### Calculated quasiparticle mass enhancement and Sommerfeld coefficient across crystals of space group Amm2

Using PBEsol+DMFT in w2dynamics, we calculated the quasiparticle mass enhancement and Sommerfeld coefficient of 15 crystals of space group Amm2, and the results are listed below. For the record, r2SCAN was used to relax the crystal structures before these values were calculated. The DMFT results are for the paramagnetic state at 600 K. Unlike the other columns, the mean atomic mass comes straight from the formula rather than from the calculations.

| crystal | mass enhancement | mean atomic mass (u) | Sommerfeld coefficient γ (mJ/(K²·mol of atoms)) |
|---|---|---|---|
| Ti3Ag5 | 1.927 | 85 | 8.795 |
| Co5W | 1.872 | 80 | 8.325 |
| CrCo5 | 1.806 | 58 | 7.755 |
| V2Co4Si3Ge | 2.162 | 49 | 4.452 |
| V2CrRh5 | 1.522 | 84 | 3.700 |
| Mn3Al2Re | 1.470 | 67 | 2.790 |
| MnAl2Re3 | 1.221 | 111 | 1.727 |
| ZrVW2N2 | 1.113 | 90 | 1.557 |
| VWBC | 1.143 | 64 | 1.474 |
| ZrW2MoN2 | 1.035 | 97 | 1.450 |
| TaNb2CN2 | 1.061 | 68 | 1.229 |
| SrCa5V4O14 | 1.646 | 30 | 1.203 |
| V3CN2 | 1.207 | 32 | 0.767 |
| TaVB2 | 1.123 | 63 | 0.763 |
| TiW2CN2 | 1.035 | 76 | 0.098 |

Crystals with a larger Sommerfeld coefficient tend to have a larger quasiparticle mass enhancement as well, though there are exceptions. Exceptions exist. For ZrVW2N2, the Sommerfeld coefficient is 1.557 mJ/(K²·mol of atoms) and the quasiparticle mass enhancement 1.113, for SrCa5V4O14 they are 1.203 mJ/(K²·mol of atoms) and 1.646, so the Sommerfeld coefficient of ZrVW2N2 is larger while its quasiparticle mass enhancement is smaller. On average, the quasiparticle mass enhancement is 1.947 for the 3 crystals that contain cobalt, and 1.292 for the others.